Results for crystals of space group I4mm: c-axis Drude plasma energy, product of resistivity and mean free path and Poisson's ratio

We calculated the c-axis Drude plasma energy, product of resistivity and mean free path and Poisson's ratio of 8 crystals of space group I4mm with PBEsol. The runs were done in VASP 6.6.1. The table below collects the results.

```
crystal   c-axis Drude plasma energy (eV)  resistivity × mean free path (×10⁻¹⁶ Ω m²)  Poisson's ratio
TaWGe                                7.23                                        8.35            0.339
TiTaNbC3                             6.50                                        8.74            0.214
AlNiPt                               5.85                                        9.70            0.340
NiCuRu                               4.66                                        6.00            0.321
Ti2NbCN2                             4.24                                        7.93            0.226
Zr2NbCN2                             4.01                                        8.95            0.241
LaIrSi3                              3.86                                       18.94            0.275
Hf2NbCN2                             3.81                                        8.82            0.243
```

In this set, the Poisson's ratio does not follow the c-axis Drude plasma energy in any clear way. Among these crystals, the Poisson's ratio is highest for AlNiPt (0.340). It is lowest for TiTaNbC3 (0.214). The 4 crystals that contain niobium have a mean Poisson's ratio of 0.231. The remaining crystals average 0.319.